Calculations with PBE+D3(BJ) in VASP provide the maximum zone-centre phonon frequency without LO shift, minimum optical phonon frequency and volume per atom of 18 crystals that contain silicon, which are given in the table below.

| crystal | structure | max. phonon at Γ, no LO shift (cm⁻¹) | min. optical phonon at Γ (cm⁻¹) | volume per atom (Å³) |
|---|---|---|---|---|
| Mg2Si | antifluorite | 295.97 | 269.6 | 20.53 |
| TiSiS2 | Pmm2 | 327.28 | 126.5 | 16.45 |
| SiPbSb2 | R3m | 371.37 | 21.9 | 34.79 |
| Ga2SiTe | P3m1 | 374.22 | 39.9 | 25.55 |
| MgAlSi | P4/nmm | 379.20 | 131.8 | 17.33 |
| SiPbCl6 | P312 | 380.63 | -39.6 | 29.60 |
| SiSe2 | rutile | 382.72 | -87.2 | 20.83 |
| SiTe2 | Ibam | 393.59 | 51.8 | 31.92 |
| SiSnSe2S2 | P2/m | 424.26 | 94.6 | 22.09 |
| SiPbAs2 | R3m | 438.06 | 30.0 | 28.34 |
| WSi2 | I4/mmm | 454.02 | 269.1 | 13.26 |
| Mg2SiSe6S | R3 | 469.34 | 35.4 | 23.14 |
| SiS2 | I-42d | 541.54 | 126.8 | 21.18 |
| SiPBr | Ima2 | 597.55 | 79.7 | 26.21 |
| SiS2 | Ibam | 611.84 | 85.0 | 23.71 |
| SiC | P6_3mc | 914.92 | 190.9 | 10.27 |
| SiPbN2 | R3m | 933.86 | 118.5 | 15.03 |
| MgSiN2 | P3m1 | 1043.49 | 204.2 | 10.79 |

As the minimum optical phonon frequency increases, the volume per atom mostly decreases. An exception is SiTe2. Its minimum optical phonon frequency of 51.8 cm⁻¹ exceeds the -87.2 cm⁻¹ of SiSe2, but its volume per atom, 31.92 Å³, is larger than that of SiSe2, 20.83 Å³. Averaged over the 4 crystals that contain lead, the volume per atom is 26.94 Å³. For the remaining crystals the mean is 20.23 Å³.

Negative entries in the phonon table should be read as imaginary frequencies. A structure that shows one is not stable in the form given.